**Results for point defects in crystals that contain hafnium (defect formation energy and maximum shift of a host atom)**

For this table I ran VASP with r2SCAN on 10 point defects in crystals that contain hafnium and took their defect formation energy and maximum shift of a host atom from the output.

\begin{tabular}{lrrrr}
\hline
crystal & crystal structure & defect & defect formation energy (eV) & max. shift of a host atom (Å) \\
\hline
ZrHf2SnO8 & I-42m & Sn interstitial, cell of 25 atoms & 9.80 & 0.70 \\
Hf2AlPt2Sb & I-42d & Hf vacancy, cell of 23 atoms & 4.51 & 0.14 \\
HfSiS & P4/nmm & S vacancy, cell of 23 atoms & 3.87 & 0.06 \\
ZrHf3N4 & Pm-3m & N vacancy (next to 6 Hf), cell of 31 atoms & 3.55 & 0.05 \\
HfNb3Al2C2 & P3m1 & Al vacancy (next to 6 Al and 6 Nb), cell of 31 atoms & 3.13 & 0.08 \\
SrHfB2C2 & P-3m1 & Hf vacancy, cell of 23 atoms & 1.39 & 0.07 \\
HfTi3Si8 & Amm2 & Si vacancy (next to 2 Hf, 4 Si and 2 Ti), cell of 35 atoms & 1.27 & 0.10 \\
Hf3TiC4 & Pmmm & Ti-on-Hf antisite (site 2 of 2), cell of 32 atoms & 0.45 & 0.04 \\
Zr2HfTiN4 & R3m & Zr-on-Ti antisite, cell of 32 atoms & -0.03 & 0.06 \\
ZrHfMo2Si2 & Pmc2\_1 & O interstitial, cell of 25 atoms & -2.67 & 0.19 \\
\hline
\end{tabular}

The defect formation energy ranges from -2.67 eV for the O interstitial in ZrHfMo2Si2 up to 9.80 eV for the Sn interstitial in ZrHf2SnO8. I looked for a trend between defect formation energy and maximum shift of a host atom, but the values look scattered. The defect energies assume neutral defects and atoms exchanged with the pure elements.